### Calculated density and band gap, crystals that contain fluorine

This entry records the density and band gap of 16 crystals that contain fluorine. The values came from r2SCAN calculations run in VASP. Mean atomic mass was not a result of the runs. It was worked out from each formula.

| crystal | structure | density (g/cm³) | band gap (eV) | mean atomic mass (u) |
|---|---|---|---|---|
| InF | CsCl type | 6.2 | 0.0 | 66.9 |
| PdF2 | rutile | 5.9 | 0.0 | 48.1 |
| Zr2HF | P-4m2 | 5.8 | 0.0 | 50.6 |
| CsScTl2F6 | I4/m | 5.8 | 4.5 | 70.1 |
| Ba2NF | R-3m | 5.6 | 1.2 | 76.9 |
| Mg3HgF8 | P2/m | 4.9 | 3.4 | 35.5 |
| CaMnSbF | P4/nmm | 4.9 | 0.7 | 58.9 |
| LiIn2F6 | P321 | 4.7 | 0.0 | 39.0 |
| BaMgAsF | P4/nmm | 4.6 | 2.0 | 63.9 |
| Sr2OF2 | Cmmm | 4.5 | 3.3 | 45.8 |
| Mg6CdHgF16 | C2/m | 4.4 | 4.0 | 31.8 |
| MgCuF3 | cubic perovskite | 4.3 | 0.4 | 29.0 |
| K4Mg3NiF12 | Im-3m | 3.4 | 3.6 | 25.8 |
| CaMgF4 | P4/mmm | 3.3 | 7.1 | 23.4 |
| CdF2 | P6_222 | 2.6 | 4.4 | 50.1 |
| CaHF | half-Heusler | 2.5 | 5.1 | 20.0 |

The table showed a tendency for the band gap to be smaller in crystals whose density was higher. One case ran the other way: CsScTl2F6, with the higher density (5.8 g/cm³ against 4.3 g/cm³ for MgCuF3), had a band gap of 4.5 eV, larger than the 0.4 eV of MgCuF3. The 3 crystals that contain calcium had a mean band gap of 4.3 eV. The others had a mean of 2.1 eV. The calculations left open whether each of these crystals can be made. Some were only ever described on paper.